The following table gives calculated mean nearest-neighbour distance and density of states near the Fermi level for 17 crystals that contain titanium. The calculations used PBEsol and were carried out in GPAW 26.7.0. The mean atomic mass in the table is not a calculated result. It follows directly from the formula.

```
crystal            mean nearest-neighbour distance (Å)  DOS within 0.2 eV of the Fermi level (states/eV per atom)  mean atomic mass (u)
LiTiS2 (P-3m1)                                  2.4692                                                      0.487                    30
TiNb (I4_1/amd)                                 2.7998                                                      1.674                    70
ZrTi2MoSi4 (Pmmm)                               2.5749                                                      0.557                    49
TiAu2 (I4/mmm)                                  2.7957                                                      0.599                   147
SrTiSi2Sn2 (Amm2)                               2.7948                                                      0.698                    72
Ti2W3Si4 (C2/m)                                 2.5634                                                      0.545                    84
HfTi2 (P-6m2)                                   2.7569                                                      1.034                    91
HfTiCN (P3m1)                                   2.1903                                                      0.398                    63
TiCoRuMo (Pmmm)                                 2.6263                                                      1.238                    76
TiN (zinc blende)                               1.9733                                                      0.428                    31
TiFe3O6 (R3)                                    1.9277                                                      0.549                    31
Ti7V (P-6m2)                                    2.7946                                                      1.349                    48
TiTa2C3 (Immm)                                  2.1864                                                      0.302                    74
HfTiRuN3 (P3m1)                                 2.1427                                                      0.396                    62
TiVSiC (R3m)                                    2.1838                                                      0.799                    35
TiCoNi2Si4 (Pm)                                 2.3403                                                      0.574                    42
La2TiMoN4 (P-6m2)                               2.2401                                                      0.267                    60
```

Sorting by mean nearest-neighbour distance and by density of states near the Fermi level gives broadly similar orders, since crystals with a larger mean nearest-neighbour distance tend to have a higher density of states near the Fermi level. A counterexample: Ti2W3Si4 (mean nearest-neighbour distance 2.5634 Å, density of states near the Fermi level 0.545 states/eV per atom) and TiVSiC (mean nearest-neighbour distance 2.1838 Å, density of states near the Fermi level 0.799 states/eV per atom). The mean nearest-neighbour distance of Ti2W3Si4 is larger, yet its density of states near the Fermi level is lower. Whether all of these crystals can be made is not something these calculations show, and a few exist only on paper.